# Effective hole mass, volume per atom and effective electron mass for crystals of three elements

8 crystals of three elements, effective hole mass, volume per atom and effective electron mass. All values calculated with HSE06 in VASP.

```
crystal	hole mass (mₑ)	volume per atom (Å³)	electron mass (mₑ)
GaIn6As7 (R3)	0.074	27.6	0.028
HfPbN2 (P4/nmm)	0.270	15.9	0.228
AlAgTe2 (I-42d)	0.332	30.8	0.140
AgGaS2 (I-42d)	0.564	21.7	0.190
NbRuBi (half-Heusler)	0.588	20.2	0.316
TiNiGe (half-Heusler)	0.728	14.7	0.635
ZrSn3O8 (Immm)	1.571	12.3	0.295
VInO4 (I4_1/a)	1.767	11.0	1.008
```

Effective electron mass and volume per atom tend to move in opposite directions: where effective electron mass is larger, volume per atom is mostly smaller. The tendency does not hold for AlAgTe2 and GaIn6As7. Although the effective electron mass of AlAgTe2 (0.140 mₑ) is larger than that of GaIn6As7 (0.028 mₑ), its volume per atom (30.8 Å³) is larger than that of GaIn6As7 (27.6 Å³). Volume per atom: maximum 30.8 Å³ (AlAgTe2), minimum 11.0 Å³ (VInO4).